For 9 crystals that contain selenium we calculated the minimum direct gap, volume per atom, Poisson's ratio and density with PBE in VASP 6.6.1, and the results are gathered in the table below.

```
crystal	structure	minimum direct gap (eV)	volume per atom (Å³)	Poisson's ratio	density (g/cm³)
PbSe	rock salt	0.44	30.054	0.2580	7.9
ZnCd2TeSe2	P3m1	0.48	29.698	0.3291	5.4
MgPbTeSe	R3m	0.94	28.155	0.2808	6.5
ZnAl2Se4	spinel	1.43	21.842	0.2814	4.7
AlAgSeS	Cc	1.46	23.352	0.3461	4.4
NaBiSeS	R3m	1.48	25.984	0.2522	5.5
NaAsSeS	R3m	1.57	22.069	0.2559	3.9
Na8SeS3	Pm-3m	2.30	24.399	0.2369	2.0
SiSe2	I-42d	2.51	27.442	0.2041	3.8
```

The largest minimum direct gap in the table belongs to SiSe2 (2.51 eV), and the smallest to PbSe (0.44 eV). As a rule of thumb for this table, a higher density goes along with a smaller minimum direct gap, though not in every case. One exception to this is NaBiSeS, which has a higher density than ZnAl2Se4 (5.5 g/cm³ against 4.7 g/cm³), yet its minimum direct gap of 1.48 eV is larger than the 1.43 eV of ZnAl2Se4. A similar density does not guarantee a similar minimum direct gap, as ZnCd2TeSe2 and NaBiSeS show. Their density values are 5.4 g/cm³ and 5.5 g/cm³, but their minimum direct gap values are 0.48 eV and 1.48 eV.